Reading a table of crystals that contain copper: density of states near the Fermi level and volume per atom

The density of states near the Fermi level and volume per atom of 12 crystals that contain copper appear in the table that follows. They come from calculations with PBEsol, carried out in VASP. We should add that the mean atomic mass comes from the formula of each crystal rather than from the calculations.

```
crystal       structure  DOS within 0.2 eV of the Fermi level (states/eV per atom)  volume per atom (Å³)  mean atomic mass (u)
Ti2CuPd            Pmm2                                                        1.1                 14.44                    66
Cu2AgRh            Pmm2                                                        0.8                 13.45                    84
Al2Ni2Cu3Pt3         Pm                                                        0.8                 12.98                    95
TiCo3Cu4           P3m1                                                        0.7                 11.49                    60
Nb2Cu3           I4/mmm                                                        0.7                 14.04                    75
TlCuO2            P-4m2                                                        0.6                 14.20                    75
Al2NiCu2            R3m                                                        0.5                 12.54                    48
NiCu5            P4/mmm                                                        0.5                 11.16                    63
Al3NiCu            I4mm                                                        0.4                 13.20                    41
Cu3AuSn4           C2/m                                                        0.3                 19.36                   108
Al2Cu2Ag2Au3       P3m1                                                        0.3                 15.19                   110
CuAu          NiAs type                                                        0.3                 16.72                   130
```

Crystals with a higher mean atomic mass tend, on the whole, to have a larger volume per atom as well. This does not hold for every pair. Although the mean atomic mass of Al2Ni2Cu3Pt3 (95 u) is higher than that of Ti2CuPd (66 u), the volume per atom of Al2Ni2Cu3Pt3 is smaller: 12.98 Å³ against 14.44 Å³.